Calculated maximum atomic spin moment and gap between filled and empty levels of point defects in crystals that contain silicon

We calculated the maximum atomic spin moment and gap between filled and empty levels of 9 point defects in crystals that contain silicon with WC, using GPAW, and the results are collected in the following table. The crystal structures had previously been relaxed with PBEsol.

| crystal | crystal structure | defect | max. spin moment of an atom (μB) | gap between filled and empty levels (eV) |
|---|---|---|---|---|
| Si3Ge3N8 | R3 | C-doped, cell of 28 atoms | 0.23 | 0.82 |
| SiO2 | P3_221 | 5.56% N | 0.29 | 0.80 |
| Li2BeSiO4 | C222_1 | 12.5% F | 0.27 | 0.64 |
| Si2GeN4 | Cc | N vacancy (site 4 of 4), cell of 27 atoms | 0.20 | 0.17 |
| ZnSiO3 | Ibam | 25% In | 0.15 | 0.03 |
| Si5SnC6 | P3m1 | Si vacancy (site 3 of 5), cell of 47 atoms | 0.06 | 0.00 |
| TiSiC2 | P3m1 | P-doped, cell of 36 atoms | 0.11 | 0.00 |
| MgSiN2 | I-42d | 25% Al | 0.08 | 0.00 |
| Si3N4 | I-43d | N vacancy, cell of 27 atoms | 0.10 | 0.00 |

Among the crystals considered, SiO2 with 5.56% N has the largest maximum atomic spin moment (0.29 μB) and the Si vacancy in Si5SnC6 the smallest (0.06 μB). For most of the crystals, a larger gap between filled and empty levels goes together with a larger maximum atomic spin moment.

Not all crystals follow this pattern. The gap between filled and empty levels is larger for C-doped Si3Ge3N8 (0.82 eV) than for SiO2 with 5.56% N (0.80 eV), whereas the maximum atomic spin moment of C-doped Si3Ge3N8 (0.23 μB) is smaller than that of SiO2 with 5.56% N (0.29 μB). The mean maximum atomic spin moment is 0.24 μB for the 3 crystals that contain oxygen and 0.13 μB for the rest of the set.